# Calculated volume per atom, minimum optical phonon frequency and formation energy of crystals that contain boron

The table below lists the volume per atom, minimum optical phonon frequency and formation energy of 12 crystals that contain boron, calculated with PET-MAD-S 1.6+D3(BJ) in UPET 0.3.1.

<table>
<tr><th>crystal</th><th>structure</th><th>volume per atom (Å³)</th><th>min. optical phonon at Γ (cm⁻¹)</th><th>formation energy (eV/atom)</th></tr>
<tr><td>InB7N8</td><td>Cmm2</td><td>9.710</td><td>−313.63</td><td>−0.87</td></tr>
<tr><td>B8AsPN6</td><td>Pmm2</td><td>11.048</td><td>−248.34</td><td>−0.44</td></tr>
<tr><td>GaBN2</td><td>P-6m2</td><td>12.773</td><td>−222.46</td><td>0.01</td></tr>
<tr><td>AlB7As8</td><td>Pmm2</td><td>18.954</td><td>−134.34</td><td>0.31</td></tr>
<tr><td>GaB7P4N4</td><td>Pmm2</td><td>12.659</td><td>−98.00</td><td>−0.40</td></tr>
<tr><td>AlB7P4N4</td><td>Pmm2</td><td>12.410</td><td>−93.99</td><td>−0.49</td></tr>
<tr><td>GaB5P2N4</td><td>Amm2</td><td>11.785</td><td>−82.53</td><td>−0.37</td></tr>
<tr><td>InB7P4N4</td><td>Pmm2</td><td>12.771</td><td>−46.83</td><td>−0.37</td></tr>
<tr><td>Al2In2BAs5</td><td>Cm</td><td>22.418</td><td>52.04</td><td>−0.28</td></tr>
<tr><td>AlB2PN2</td><td>Cm</td><td>13.106</td><td>183.56</td><td>−0.64</td></tr>
<tr><td>Al3GaB2N6</td><td>P1</td><td>8.728</td><td>235.62</td><td>−1.27</td></tr>
<tr><td>ScAl3B2N6</td><td>P1</td><td>9.062</td><td>241.53</td><td>−1.45</td></tr>
</table>

Sorting the table by volume per atom shows the formation energy generally increasing as well, with some exceptions. For AlB2PN2 and GaB5P2N4 the pattern is reversed: AlB2PN2 has the larger volume per atom (13.106 Å³ vs 11.785 Å³) but the lower formation energy (−0.64 eV/atom vs −0.37 eV/atom).

A negative value in the table denotes an imaginary frequency, which indicates that the structure is not stable in this form. Some of the crystals considered here exist only on paper, and the calculations do not show which of them can be made.